### Calculated elastic constant C11, elastic constant C33, maximum zone-centre phonon frequency without LO shift and bulk modulus for crystals of three elements

We calculated elastic constant C11, elastic constant C33, maximum zone-centre phonon frequency without LO shift and bulk modulus for 11 crystals of three elements. The method was MACE-MPA-0 and the program was MACE. The results are collected in the table below.

```
crystal   structure  C11 (GPa)  C33 (GPa)  max. phonon at Γ, no LO shift (cm⁻¹)  bulk modulus (GPa)
TaNbB2         R-3m        526        482                                 676.6                 288
WSiC2         I-42d        288        204                                 565.0                 193
GdZnTl     P6_3/mmc        120         76                                 164.4                  56
CuPbS2       P4/mmm         98        118                                 258.6                  64
BaAu4P2        R-3m         89         98                                 171.3                  70
TiCrN2     P6_3/mmc        368        401                                 458.9                 224
Li6NiPb2      P-62m         53         50                                 327.1                  28
Ru6WMo        P-6m2        539        620                                 192.8                 323
FeNi2Pt2       R-3m        332        317                                 268.1                 216
Ru2MoSi6     I4/mmm        266        325                                 389.4                 195
ZnSiN2        P-6m2        246        342                                 622.2                 207
```

The highest elastic constant C33 in this set belongs to Ru6WMo, and the lowest elastic constant C33 belongs to Li6NiPb2. Their values are 620 GPa and 50 GPa. Compare the columns for elastic constant C33 and bulk modulus. Where the elastic constant C33 is higher, the bulk modulus is mostly higher too. CuPbS2 and BaAu4P2 go against this tendency. CuPbS2 has the higher elastic constant C33 of the two (118 GPa and 98 GPa), but its bulk modulus of 64 GPa is lower than that of BaAu4P2, which is 70 GPa.